The table lists the formation energy, net spin moment per atom and degree of spin polarisation near the Fermi level of 11 crystals of three elements, all calculated with PBEsol in GPAW 26.7.0.

```json
[
  {"crystal": "BiVO4", "structure": "P4/mmm", "formation energy (eV/atom)": -1.4704, "net moment per atom (μB)": 0.162, "degree of spin polarisation (%)": 66.2},
  {"crystal": "Co3NiPt", "structure": "P3m1", "formation energy (eV/atom)": 0.2437, "net moment per atom (μB)": 1.266, "degree of spin polarisation (%)": 65.9},
  {"crystal": "In3Co4Au", "structure": "P-6m2", "formation energy (eV/atom)": 0.3893, "net moment per atom (μB)": 0.862, "degree of spin polarisation (%)": 64.2},
  {"crystal": "Fe5Co2Ni3", "structure": "P2/m", "formation energy (eV/atom)": -0.0044, "net moment per atom (μB)": 1.735, "degree of spin polarisation (%)": 34.9},
  {"crystal": "ScMnC2", "structure": "R-3m", "formation energy (eV/atom)": -0.1502, "net moment per atom (μB)": 0.437, "degree of spin polarisation (%)": 29.2},
  {"crystal": "Al3Co2Rh", "structure": "P4/mmm", "formation energy (eV/atom)": -0.7498, "net moment per atom (μB)": 0.028, "degree of spin polarisation (%)": 15.6},
  {"crystal": "TaMnB4", "structure": "R3m", "formation energy (eV/atom)": -0.4754, "net moment per atom (μB)": 0.211, "degree of spin polarisation (%)": 13.8},
  {"crystal": "Mn2PdPt", "structure": "F-43m", "formation energy (eV/atom)": 0.0940, "net moment per atom (μB)": 1.901, "degree of spin polarisation (%)": 11.8},
  {"crystal": "Mn2FeGe", "structure": "Ama2", "formation energy (eV/atom)": -0.1081, "net moment per atom (μB)": 1.163, "degree of spin polarisation (%)": 8.9},
  {"crystal": "MnMoP2", "structure": "P-3m1", "formation energy (eV/atom)": -0.6425, "net moment per atom (μB)": 0.342, "degree of spin polarisation (%)": 3.3},
  {"crystal": "HfMnGa2", "structure": "Cmmm", "formation energy (eV/atom)": -0.2553, "net moment per atom (μB)": 0.588, "degree of spin polarisation (%)": 1.6}
]
```

In most cases, a higher formation energy went with a larger net spin moment per atom. The tendency did not hold for In3Co4Au and Fe5Co2Ni3. In3Co4Au had a formation energy of 0.3893 eV/atom and a net spin moment per atom of 0.862 μB, while Fe5Co2Ni3 had -0.0044 eV/atom and 1.735 μB, so the higher formation energy came with the smaller net spin moment per atom. The highest formation energy in the table, 0.3893 eV/atom, was found for In3Co4Au. The lowest, -1.4704 eV/atom, was found for BiVO4.